## Calculated density and volume per atom of crystals that contain oxygen

Calculations with SevenNet-0 in SevenNet 0.13.0 provide the density and volume per atom of the 9 crystals that contain oxygen shown in the table below. The column of mean atomic mass is obtained from the formula of each crystal rather than from the calculations.

```
crystal,density (g/cm³),mean atomic mass (u),volume per atom (Å³)
LaCuSbO (P4/nmm),6.651,85,21.2
HfTa3O8 (R-3),10.426,71,11.3
Ba4Sn3PbO12 (Im-3m),7.154,65,15.1
Ba4ZrHfTi2O12 (Amm2),6.400,55,14.4
LaNbO4 (P-4m2),6.506,49,12.6
Zn2CdGeSn2O8 (C2/m),6.034,49,13.4
K2BaGeO4 (I-4),3.483,44,21.0
K2ZrZnO4 (F-43m),2.740,37,22.6
V2Zn2O7 (C2/m),4.111,31,12.7
```

At the extremes of the table are HfTa3O8, whose density of 10.426 g/cm³ is the highest density listed, and K2ZrZnO4, whose density of 2.740 g/cm³ is the lowest density. As a rule, though with some exceptions, the crystals with a higher mean atomic mass are also those with a higher density.

LaCuSbO departs from this trend. Its mean atomic mass is higher than that of HfTa3O8 (85 u against 71 u), yet its density is lower (6.651 g/cm³ against 10.426 g/cm³). Although the atoms of LaCuSbO are heavier, it is the less dense of the two, because they occupy more room: 21.2 Å³ per atom against 11.3 Å³ for HfTa3O8. Since density is the mean atomic mass divided by the volume per atom, this accounts for the difference entirely. A mean density of 4.295 g/cm³ is found for the 3 crystals that contain zinc, as against 6.770 g/cm³ for the rest of the table.